Below are 10 crystals of space group Pmma with their Fermi velocity, formation energy and density of states near the Fermi level. I computed every value in VASP 6.6.1 at the r2SCAN level.

\begin{tabular}{lrrr}
\hline
crystal & mean Fermi velocity (×10⁵ m/s) & formation energy (eV/atom) & DOS within 0.2 eV of the Fermi level (states/eV per atom) \\
\hline
RuMo & 3.70 & 0.0761 & 1.14 \\
NbRh & 4.21 & -0.4322 & 0.95 \\
CoMo & 4.05 & 0.1706 & 0.86 \\
TiPt & 3.67 & -1.0089 & 0.86 \\
CoW & 4.12 & 0.2111 & 0.81 \\
AgMo & 4.08 & 0.5382 & 0.77 \\
TaPt & 4.05 & -0.6558 & 0.77 \\
RhW & 5.41 & -0.1369 & 0.70 \\
AgW & 4.61 & 0.7260 & 0.66 \\
FeNi & 4.68 & -0.0620 & 0.55 \\
\hline
\end{tabular}

On the whole, a higher density of states near the Fermi level goes with a lower Fermi velocity in this table. Compare NbRh with TaPt. With 0.95 states/eV per atom against 0.77 states/eV per atom, NbRh has a higher density of states near the Fermi level, yet its Fermi velocity of 4.21 ×10⁵ m/s is higher than the 4.05 ×10⁵ m/s of TaPt. The mean Fermi velocity comes to 4.71 ×10⁵ m/s over the 3 crystals that contain tungsten, and to 4.06 ×10⁵ m/s over all others.